**Exercise: comparing shear modulus, lattice parameter a, Poisson's ratio and density across crystals with the fcc structure**

The table below lists the shear modulus, lattice parameter a, Poisson's ratio and density of 9 crystals with the fcc structure, all calculated with SevenNet-l3i5 in SevenNet.

```
crystal,shear modulus (GPa),a (Å),Poisson's ratio,density (g/cm³)
Th,20.7,5.0458,0.34,12.00
Mg,9.1,4.5141,0.38,1.76
Ti,8.2,4.1080,0.46,4.59
Al,17.5,4.0387,0.39,2.72
Re,96.9,3.9253,0.38,20.45
Tc,53.8,3.8837,0.41,11.10
Cu,40.3,3.6130,0.38,8.95
Co,63.0,3.5238,0.24,8.95
Fe,68.8,3.4934,0.26,8.70
```

On the whole, a higher shear modulus goes with a higher density in this table. Check Fe and Th for yourself. Fe has the higher shear modulus (68.8 GPa, against 20.7 GPa for Th), yet its density (8.70 g/cm³) is lower than that of Th (12.00 g/cm³). Looking down the density column, the largest value belongs to Re (20.45 g/cm³) and the smallest to Mg (1.76 g/cm³).